### A table of density, lattice parameter c, lattice parameter b and formation energy for crystals of space group Cmc2_1 that contain selenium

Here we look at 7 crystals of space group Cmc2_1 that contain selenium. Their density, lattice parameter c, lattice parameter b and formation energy were calculated with HSE06, using the unnamed plane-wave code, and are given in the table.

\begin{tabular}{lrrrr}
\hline
crystal & density (g/cm³) & c (Å) & b (Å) & formation energy (eV/atom) \\
\hline
Mg2CdSeS2 & 3.41 & 6.6719 & 7.15 & -1.282 \\
Mg2ZnSe2S & 3.50 & 6.5883 & 7.09 & -1.269 \\
CdHg2Se2S & 6.93 & 7.0237 & 7.44 & -0.452 \\
Cu2GeSe2S & 5.20 & 6.3487 & 6.72 & -0.364 \\
Ag2SiSe3 & 5.31 & 6.6575 & 7.33 & -0.363 \\
Ag2SnSeS2 & 5.10 & 6.8699 & 7.28 & -0.327 \\
Ag2SnTe2Se & 5.81 & 7.2697 & 7.73 & -0.245 \\
\hline
\end{tabular}

When we compare the lattice parameter c with the lattice parameter b, we see that a larger lattice parameter c usually comes with a larger lattice parameter b. This does not hold for Mg2CdSeS2 and Ag2SiSe3, though: the lattice parameter c of Mg2CdSeS2 is larger (6.6719 Å compared with 6.6575 Å), yet its lattice parameter b is smaller than that of Ag2SiSe3 (7.15 Å compared with 7.33 Å).

Of all the crystals in the table, Ag2SnTe2Se has the largest lattice parameter c (7.2697 Å) and Cu2GeSe2S the smallest (6.3487 Å). For the 3 crystals in the table that contain silver, the mean lattice parameter c comes to 6.9324 Å. For all the others it is 6.6582 Å.